The table below gives degree of spin polarisation near the Fermi level, maximum atomic spin moment and density of states near the Fermi level for 7 crystals of three elements, calculated with LDA using CP2K 2026.2. The atomic positions and cell shapes were taken from a prior relaxation with PBEsol. The mean atomic mass in the table is not a result of the calculations. It follows directly from the formula.

```
crystal	degree of spin polarisation (%)	max. spin moment of an atom (μB)	mean atomic mass (u)	DOS within 0.2 eV of the Fermi level (states/eV per atom)
LaCo2P2 (I4/mmm)	36.8	0.4	63.7	0.74
MnCoO3 (R-3)	81.9	2.9	32.4	0.68
LaVO3 (cubic perovskite)	22.3	0.5	47.6	0.53
NaFe2Sb2 (I4/mmm)	12.3	2.2	75.6	0.51
Fe6Ge2B (P-62m)	39.5	2.4	54.6	0.48
Mg4VN4 (P-43m)	99.9	1.1	22.7	0.34
KCrF3 (cubic perovskite)	100.0	4.0	29.6	0.18
```

The highest degree of spin polarisation near the Fermi level here is that of KCrF3, 100.0 %, and the lowest is that of NaFe2Sb2, 12.3 %. The mean atomic mass and the degree of spin polarisation near the Fermi level mostly move in opposite directions: a higher mean atomic mass usually comes with a lower degree of spin polarisation near the Fermi level. LaCo2P2 and LaVO3 are an example where the tendency fails: the mean atomic mass of LaCo2P2 is higher (63.7 u against 47.6 u), and still its degree of spin polarisation near the Fermi level, 36.8 %, is higher than the 22.3 % found for LaVO3.